Each row of the table is one of 11 copper-doped crystals, and the columns give its distance to the site's neighbours and substitution energy. The numbers were calculated in UPET 0.3.1 with PET-OMAD-S.

```
crystal     crystal structure                      defect  mean distance to neighbours (Å)  substitution energy (eV)
LaZn                CsCl type  Cu-doped, cell of 32 atoms                            3.125                      0.28
Li11Mg                  P-6m2  Cu-doped, cell of 48 atoms                            2.916                      0.44
Mg2HgTe2Se              I-4m2  Cu-doped, cell of 30 atoms                            2.553                      0.44
HfIr3              Cu3Au type  Cu-doped, cell of 32 atoms                            2.767                      0.58
Pt4Si3Ge                   Pm  Cu-doped, cell of 32 atoms                            2.640                      0.73
PtIrMo6                  Pm-3  Cu-doped, cell of 32 atoms                            2.722                      0.91
PtMo3                   Pm-3n  Cu-doped, cell of 32 atoms                            2.723                      0.98
Zn3CdSe4                P-43m  Cu-doped, cell of 32 atoms                            2.381                      1.07
ZnPdP4                     Pc  Cu-doped, cell of 24 atoms                            2.568                      1.08
Mg5Au                     R32  Cu-doped, cell of 24 atoms                            3.016                      1.40
Zr2Ir                  I4/mcm  Cu-doped, cell of 24 atoms                            2.774                      1.57
```

The substitution energy ranges from 0.28 eV for Cu-doped LaZn to 1.57 eV for Cu-doped Zr2Ir. Within this set, there is no clear link between distance to the site's neighbours and substitution energy. Compare Cu-doped HfIr3 and Cu-doped Zr2Ir. Their distances to the site's neighbours, 2.767 Å and 2.774 Å, are close, while their substitution energies are not: 0.58 eV for Cu-doped HfIr3, 1.57 eV for Cu-doped Zr2Ir. Each defect is neutral. Its energy is for atoms taken from or returned to the pure elements.